The electron affinity, minimum direct gap and ionisation energy in the following table are calculated values. They were obtained with PBEsol in VASP for 11 films with (110) faces. For the structure relaxation, PBE was used, which is not the method behind the values shown here.

| crystal | crystal structure | film | electron affinity (eV) | minimum direct gap (eV) | ionisation energy (eV) |
|---|---|---|---|---|---|
| C(110) | diamond | 16.4 Å, H-capped | 0.940 | 2.032 | 2.97 |
| CsCl(110) | rock salt | 17.5 Å | 1.302 | 4.176 | 5.48 |
| SiC(110) | zinc blende | 15.5 Å, H-capped | 3.467 | 1.582 | 5.03 |
| Ge(110) | diamond | 10.2 Å, H-capped | 3.832 | 0.846 | 4.37 |
| InSb(110) | – | 9 Å, Sb at the surface | 3.934 | 0.695 | 4.63 |
| AlAgSe2(110) | I-42d | 8.5 Å | 4.148 | 1.744 | 5.79 |
| InAs(110) | zinc blende | 8.8 Å | 4.168 | 0.758 | 4.93 |
| AlAs(110) | zinc blende | 16.2 Å | 4.386 | 1.503 | 5.35 |
| InCuSe2(110) | I-42d | 8.3 Å | 4.483 | 0.594 | 5.08 |
| CdF2(110) | fluorite | 5.8 Å | 4.634 | 2.771 | 7.20 |
| SnSiO4(110) | I4_1/amd | 11.6 Å | 6.234 | 1.700 | 7.93 |

The electron affinity ranges from 0.940 eV for C(110) to 6.234 eV for SnSiO4(110). The ionisation energy and the electron affinity tend to move together in this table, although not every pair of crystals follows the pattern. Not every pair fits. Take CsCl(110) (ionisation energy 5.48 eV, electron affinity 1.302 eV) and InAs(110) (ionisation energy 4.93 eV, electron affinity 4.168 eV): CsCl(110) has the higher ionisation energy, yet its electron affinity is smaller.